# Computed maximum atomic spin moments of crystals of three elements

For 16 crystals of three elements, maximum atomic spin moments were computed with LDA, using GPAW, and are collected below. Relaxation of the structures was done separately, with PBE, ahead of these runs. Unlike the other columns, the mean atomic mass was not obtained from the calculations. It follows from the formula.

\begin{tabular}{lrrr}
\hline
crystal & structure & max. spin moment of an atom (μB) & mean atomic mass (u) \\
\hline
Ba2CuS3 & P-6 & 0.0 & 72 \\
TaVGe2 & R-3m & 0.0 & 94 \\
HfCo3P2 & P6/mmm & 0.2 & 70 \\
NiCuRh & I4mm & 0.4 & 75 \\
TiCo4Mo & P-6m2 & 0.6 & 63 \\
SrRuO3 & cubic perovskite & 0.8 & 47 \\
BaRuO3 & cubic perovskite & 1.0 & 57 \\
CoCu6Pt & P-6m2 & 1.4 & 79 \\
MnCoB2 & Pmn2\_1 & 1.6 & 34 \\
VAl3O6 & R3 & 1.8 & 23 \\
ScMn6Sn6 & P6/mmm & 2.2 & 84 \\
FePtSb & P-62m & 2.4 & 124 \\
MnZnTe2 & P312 & 3.9 & 94 \\
CaMnSe2 & I4\_1/amd & 4.1 & 63 \\
MgMnTe2 & Pmn2\_1 & 4.2 & 84 \\
Mn2TeSe & P3m1 & 4.2 & 79 \\
\hline
\end{tabular}

Those that contain tellurium, 3 in number, average a maximum atomic spin moment of 4.1 μB. For the other crystals the mean is 1.3 μB. No clear relation between mean atomic mass and maximum atomic spin moment shows up in this table.